### Volume per atom, basal-plane Drude plasma energy, product of resistivity and mean free path and density of crystals of two elements

Listed here are 8 crystals of two elements together with their volume per atom, basal-plane Drude plasma energy, product of resistivity and mean free path and density, each obtained from a PBEsol calculation in VASP 6.6.1.

```
crystal,structure,volume per atom (Å³),basal-plane Drude plasma energy (eV),resistivity × mean free path (×10⁻¹⁶ Ω m²),density (g/cm³)
AlCu5,P-62m,11.77,7.506,8.098,8.11
CoIr,WC type,12.47,6.309,5.123,16.72
Pt3Mo,I4/mmm,14.92,5.841,8.806,18.96
YPt5,P6/mmm,17.70,4.646,9.548,16.64
Ta2B,I4/mcm,13.38,3.841,11.494,15.41
ZrTi,P-3m1,19.55,3.555,15.954,5.91
Sn5C,P3m1,28.15,2.941,39.353,5.95
Ti2In,P6_3/mmc,17.88,2.478,10.384,6.52
```

In general, the density tends to be lower where the product of resistivity and mean free path is larger, though not in every case. For YPt5 (product of resistivity and mean free path 9.548 ×10⁻¹⁶ Ω m², density 16.64 g/cm³) and AlCu5 (product of resistivity and mean free path 8.098 ×10⁻¹⁶ Ω m², density 8.11 g/cm³), the tendency fails: the larger product of resistivity and mean free path belongs to YPt5, yet its density is higher.